## Densities: crystals that contain titanium

We calculated the densities of 19 crystals that contain titanium with SevenNet-0, using SevenNet 0.13.0. The table collects the results. Mean atomic mass comes straight from the formula, not from the calculations.

```
crystal             mean atomic mass (u)  density (g/cm³)
Hf2TiWC4 (C2/m)                       80             11.6
Sr2TiSnO6 (P4/mmm)                    44              5.6
Ti9Se2 (Pbam)                         54              5.3
ZrTiVN3 (I4mm)                        39              6.2
Hf2Ti3VN6 (Cm)                        53              8.6
CaTiO3 (I4/mcm)                       27              3.9
Ti2Si3C5 (P3m1)                       24              3.5
TiPdGe (P-62m)                        76              7.9
BaTi2O5 (C2/m)                        39              4.9
HfTiTaN3 (Imm2)                       75             11.6
TiMo7 (P2/m)                          90              9.4
Ti8C5 (R-3m)                          34              4.5
TiAl (Pnma)                           37              3.8
TiVN2 (P4/mmm)                        32              5.7
Ti3Co2NiGe3 (Amm2)                    60              7.2
TiAl (Pmma)                           37              3.8
Ba2TiSnO6 (P4/mmm)                    54              6.4
Lu2Ti2O7 (Fd-3m)                      51              7.3
KSrTiBiO6 (F-43m)                     48              5.8
```

Same mean atomic mass within a small margin, 76 u for TiPdGe and 75 u for HfTiTaN3, but a clear gap in density: 7.9 g/cm³ and 11.6 g/cm³. Crystals with a higher mean atomic mass mostly have a higher density too. Ti9Se2 and ZrTiVN3 go against this. Ti9Se2 has the higher mean atomic mass, 54 u to 39 u, while its density of 5.3 g/cm³ is lower than the 6.2 g/cm³ of ZrTiVN3. Ti9Se2 is less dense than ZrTiVN3 despite its heavier atoms. The whole effect comes from the volume per atom, 16.7 Å³ for Ti9Se2 and 10.4 Å³ for ZrTiVN3, because density is mean atomic mass over that volume. If we group by whether the crystals contain hafnium, the 3 that do average 10.6 g/cm³ in density, and the others 5.7 g/cm³.